On the work function and density of states near the Fermi level of films that contain titanium

Calculations with RPBE in GPAW 26.7.0 were made for 14 films that contain titanium, and the work function and density of states near the Fermi level obtained from them are listed below. All structures used here had first been relaxed with PBEsol.

| crystal | crystal structure | film | work function (eV) | DOS within 0.2 eV of the Fermi level (states/eV per atom) |
|---|---|---|---|---|
| TiIrO4(010) | Cmmm | 12.9 Å | 5.8 | 0.5 |
| Ti3Nb3Se2O10(100) | – | 10 Å, Se at the surface | 4.9 | 0.5 |
| TiWSi4(010) | Amm2 | 5.0 Å | 4.6 | 0.5 |
| Ti2W3(110) | – | 11 Å, Ti at the surface | 4.3 | 1.1 |
| ZrTiSi4(010) | Amm2 | 3.6 Å | 4.2 | 0.9 |
| HfTiCu2Ge2(100) | I4mm | 7.4 Å | 4.2 | 0.6 |
| TiWC2(11-20) | – | 8 Å, Ti at the surface | 4.0 | 0.5 |
| TiSi(001) | Pnma | 7.4 Å | 4.0 | 1.0 |
| Hf2Ti3W5C10(11-20) | – | 8 Å, Hf at the surface | 3.8 | 0.5 |
| TiVSi2(100) | Immm | 3.4 Å | 3.5 | 0.9 |
| Ti4CN(100) | I-4m2 | 8.3 Å | 3.3 | 0.6 |
| ZrTi(100) | – | 8 Å, Ti at the surface | 3.0 | 1.3 |
| HfTiN2(110) | P4/mmm | 4.4 Å | 2.5 | 0.5 |
| TiGaN2(001) | – | 8 Å, Ti at the surface | 2.2 | 0.4 |

The work function ranged from 2.2 eV for TiGaN2(001) to 5.8 eV for TiIrO4(010). The values of the density of states near the Fermi level were scattered without a clear pattern when set against the work function. The mean work function was 2.7 eV for the 3 crystals that contain nitrogen and 4.2 eV for the others.